Crystals of space group R3 and their calculated densities of states near the Fermi level

Below are the densities of states near the Fermi level of 8 crystals of space group R3. They were calculated with WC. The program was Quantum ESPRESSO. All structures had already been relaxed with PBEsol. This is a different method from the one used for the values. Mean atomic mass comes directly from the formula. The calculations do not produce it. The calculations do not settle whether all of these crystals can be made. Some of them are purely hypothetical.

```
crystal    mean atomic mass (u)  DOS within 0.2 eV of the Fermi level (states/eV per atom)
CoNi3Si4                   43.4                                                      0.275
LaFe2RuO6                  44.8                                                      0.486
TiMn2BiO6                  46.3                                                      0.414
TiFe2BiO6                  46.5                                                      0.765
V2RuBiO6                   50.8                                                      0.900
Fe2RuBiO6                  51.8                                                      0.513
MnAlBi2O6                  59.6                                                      0.296
Ni3IrSi4                   60.1                                                      0.268
```

No clear link between the mean atomic mass and the density of states near the Fermi level appears in this table. In mean atomic mass, TiMn2BiO6 and TiFe2BiO6 hardly differ (46.3 u and 46.5 u). In density of states near the Fermi level they differ clearly (0.414 states/eV per atom and 0.765 states/eV per atom). The 5 crystals that contain bismuth have a mean density of states near the Fermi level of 0.578 states/eV per atom. The remaining crystals have a mean of 0.343 states/eV per atom.